Below you will find 12 films with (111) faces, each with its mean nearest-neighbour distance, density of states near the Fermi level and work function as calculated in VASP 6.6.1 with PBEsol.

```
crystal	crystal structure	film	mean nearest-neighbour distance (Å)	DOS within 0.2 eV of the Fermi level (states/eV per atom)	work function (eV)
Al3Ag(111)	Cu3Au type	4.7 Å	2.8456	0.7	4.31
MgAg3(111)	Cu3Au type	4.7 Å	2.8686	0.4	4.39
Al2Pt(111)	antifluorite	10.2 Å	2.5164	0.4	4.26
Ti2Ni(111)	antifluorite	13.3 Å	2.4805	1.7	3.01
Zr(111)	fcc	5.1 Å	2.9561	1.9	4.22
AgW3(111)	–	7 Å, Ag at the surface	2.6154	0.9	4.31
La(111)	fcc	11.8 Å	3.5090	1.7	3.32
Mg2Pb(111)	antifluorite	12.0 Å	2.9102	0.1	3.39
Pd(111)	fcc	11.2 Å	2.7338	2.2	5.35
Cu(111)	fcc	16.4 Å	2.5123	0.3	4.94
Fe(111)	bcc	10.5 Å	2.3512	1.2	4.07
Ni2Si(111)	antifluorite	15.2 Å	2.2542	0.6	4.58
```

The mean nearest-neighbour distance does not follow the work function in any obvious way in this set. Pd(111) has the largest work function in the table, at 5.35 eV. The smallest work function belongs to Ti2Ni(111), at 3.01 eV.